We ran PBE calculations in GPAW on 11 tellurium vacancies, and the table shows the resulting gap between filled and empty levels and defect formation energy.

```
crystal,crystal structure,defect,gap between filled and empty levels (eV),defect formation energy (eV)
TeO2,P4_32_12,"Te vacancy, cell of 23 atoms",1.270,5.169
MgZnTe2,P3m1,"Te vacancy (next to 4 Zn), cell of 31 atoms",1.014,2.829
Mg2Zn2HgTe5,R3m,"Te vacancy (site 4 of 5), cell of 29 atoms",0.867,2.803
Mg4TeSeS2,P3m1,"Te vacancy, cell of 31 atoms",1.212,2.760
MoTe2,–,"Te vacancy, sheet, cell of 35 atoms",0.817,2.409
MgTe,Cmc2_1,"Te vacancy, +1.5% biaxial strain in the (10-10) plane, cell of 31 atoms",1.586,1.932
Ge4SnTe4S,Cm,"Te vacancy (site 1 of 4), cell of 29 atoms",0.021,1.911
BiSbTe3,–,"Te vacancy (next to 4 Bi and 2 Sb), sheet, cell of 19 atoms",0.099,1.704
GeSb2Te4,–,"Te vacancy (next to 6 Sb), sheet, cell of 27 atoms",0.162,1.560
AgBiTeSe,R3m,"Te vacancy, cell of 27 atoms",0.482,1.142
Te,P3_121,"Te vacancy, cell of 26 atoms",0.000,0.739
```

Of all the crystals in the table, the Te vacancy in MgTe has the largest gap between filled and empty levels at 1.586 eV, while the Te vacancy in Te has the smallest at 0.000 eV. There is a general tendency for the defect formation energy to be higher in crystals whose gap between filled and empty levels is larger, with some exceptions. One exception to this is the Te vacancy in MgTe, which has a larger gap between filled and empty levels than the Te vacancy in MgZnTe2 (1.586 eV against 1.014 eV), yet its defect formation energy of 1.932 eV is lower than the 2.829 eV of the Te vacancy in MgZnTe2. The Te vacancy in AgBiTeSe and the Te vacancy in Ge4SnTe4S also go against the tendency. The gap between filled and empty levels of the Te vacancy in AgBiTeSe is larger at 0.482 eV, compared with 0.021 eV for the Te vacancy in Ge4SnTe4S, but its defect formation energy is lower, 1.142 eV against 1.911 eV. For the 4 crystals that contain magnesium, the gap between filled and empty levels averages 1.170 eV, whereas the other crystals come to 0.407 eV on average. All defects here are neutral, and the energies are given for atoms exchanged with the pure elements.